Crystals that contain germanium, calculated formation energy and volume per atom

The following formation energy and volume per atom values were obtained from MACE 0.3.16 calculations with MACE-MPA-0. The set comprised 8 crystals that contain germanium. Unlike the other columns, the mean atomic mass came directly from the composition.

| crystal | structure | formation energy (eV/atom) | mean atomic mass (u) | volume per atom (Å³) |
|---|---|---|---|---|
| Hf2GeN4 | Pm | −1.024 | 69 | 14.96 |
| NiReGe | half-Heusler | 0.446 | 106 | 14.99 |
| SiGeN2O | Cc | −1.187 | 29 | 13.22 |
| YTaGe2O6 | P4/mmm | −1.974 | 51 | 14.75 |
| CoSiGe | P6_3/mmc | 0.200 | 53 | 14.58 |
| TaPdGe | P4/nmm | −0.313 | 120 | 16.61 |
| Co4Ni4Si5Ge3 | Pm | −0.433 | 52 | 12.43 |
| Co2NiRuGe4 | Pm | −0.235 | 71 | 13.94 |

TaPdGe came out with the largest volume per atom, 16.61 Å³. At the other end, Co4Ni4Si5Ge3 gave 12.43 Å³. A higher mean atomic mass mostly went together with a larger volume per atom. Co2NiRuGe4 and YTaGe2O6 went against this trend. Co2NiRuGe4 had the higher mean atomic mass of the two (71 u against 51 u), yet its volume per atom was smaller: 13.94 Å³ against 14.75 Å³. A mean volume per atom of 13.41 Å³ was found for the 3 crystals that contain silicon, compared with 15.05 Å³ for the remainder.

It was not determined here whether each crystal could actually be produced. Some existed only as calculated structures.